We calculated the shear modulus, mean nearest-neighbour distance, Poisson's ratio and elastic constant C44 of 8 elemental crystals with r2SCAN+D3(BJ), using VASP 6.6.1. The values are collected below.

```
crystal  structure  shear modulus (GPa)  mean nearest-neighbour distance (Å)  Poisson's ratio  C44 (GPa)
As            R-3m                32.31                                 2.52             0.21         43
Al             hcp                33.54                                 2.80             0.34         23
Be             hcp               174.32                                 2.19             0.04        180
Au             fcc                21.92                                 2.90             0.44         32
K              bcc                 1.35                                 4.58             0.33          3
Se          P3_221                10.92                                 2.38             0.26         22
Ag             fcc                33.77                                 2.88             0.37         52
Al             fcc                48.72                                 2.80             0.28         54
```

Across the table the shear modulus ranges from 1.35 GPa for K to 174.32 GPa for Be. Crystals with a higher shear modulus mostly have a higher elastic constant C44 as well. An exception appears with Al (hcp), whose shear modulus of 33.54 GPa exceeds that of As (32.31 GPa). Its elastic constant C44, 23 GPa, is nevertheless lower than that of As, 43 GPa.